### Crystals that contain gallium: band gaps

We consider here 14 crystals that contain gallium, whose band gaps were computed with HSE06 in VASP and are listed in the table that follows. Structural relaxation had been carried out in advance with r2SCAN. The mean atomic mass is not a result of the calculations but follows directly from the chemical formula.

| crystal | structure | mean atomic mass (u) | band gap (eV) |
|---|---|---|---|
| GaBP2 | P-4m2 | 36 | 1.19 |
| Sc7Ga5Ge6O30 | P1 | 33 | 5.18 |
| GaN | P4_2/mnm | 42 | 3.22 |
| GaCuO2 | R-3m | 41 | 2.48 |
| GaBN2 | P3m1 | 27 | 4.79 |
| Al3GaSbAs3 | Pm | 62 | 1.10 |
| AlGaIn2Sb2As2 | Cm | 90 | 0.68 |
| Al2GaIn2Sb5 | R3m | 96 | 0.62 |
| GaIn3P4 | P3m1 | 67 | 1.31 |
| Al2GaInO6 | Cm | 33 | 3.91 |
| Al5GaAs6 | P-4m2 | 55 | 2.10 |
| Al4GaN5 | I-4 | 25 | 4.61 |
| ScGaO3 | R32 | 33 | 5.67 |
| GaIn5N6 | P3m1 | 61 | 0.86 |

Of the crystals in the table, ScGaO3 has the largest band gap, at 5.67 eV, and Al2GaIn2Sb5 the smallest, at 0.62 eV. On the whole, crystals with a larger band gap have a lower mean atomic mass, though the tendency is not without exceptions. Compare ScGaO3 with Al4GaN5: the band gap is larger for ScGaO3 (5.67 eV, against 4.61 eV), whereas the mean atomic mass is higher (33 u, against 25 u). Those crystals that contain antimony, 3 in number, average 0.80 eV in band gap, whereas the rest average 3.21 eV.